For 11 films with (001) faces, the minimum direct gap and electron affinity were calculated with WC using Quantum ESPRESSO 7.5. The results are collected in the following table. The crystal structures had been relaxed with PBEsol beforehand.

```
crystal       crystal structure                               film  minimum direct gap (eV)  electron affinity (eV)
HfO2(001)                rutile                              6.4 Å                     4.27                     2.2
YNbO4(001)                 P2/c                             10.5 Å                     3.59                     3.7
TiO2(001)              I4_1/amd                             12.0 Å                     1.82                     4.8
Ba2PbO4(001)             I4/mmm                             19.9 Å                     1.49                     2.7
ZrTiO4(001)                P2/c                             10.2 Å                     2.32                     3.8
Si(001)                 diamond                    9.5 Å, H-capped                     1.18                     3.9
SiGe2H(001)                   –   10 Å, H-capped, H at the surface                     0.83                     3.7
MgWO4(001)                 P2/c                              9.9 Å                     3.36                     4.0
RbF(001)              rock salt                             14.0 Å                     5.02                     0.8
SiGe2Br(001)                  –  10 Å, H-capped, Br at the surface                     0.59                     4.8
GeO2(001)                     –             7 Å, Ge at the surface                     0.60                     6.4
```

As a rule, though not without exceptions, a larger electron affinity is accompanied by a smaller minimum direct gap. Against this tendency, MgWO4(001) has a larger electron affinity than SiGe2H(001) (4.0 eV and 3.7 eV) but a larger minimum direct gap (3.36 eV and 0.83 eV). Of all crystals listed, RbF(001) shows the largest minimum direct gap (5.02 eV). At the other end of the range stands SiGe2Br(001), with 0.59 eV. A comparison of group means shows that the 3 crystals that contain germanium average 0.67 eV in minimum direct gap, and the others 2.88 eV.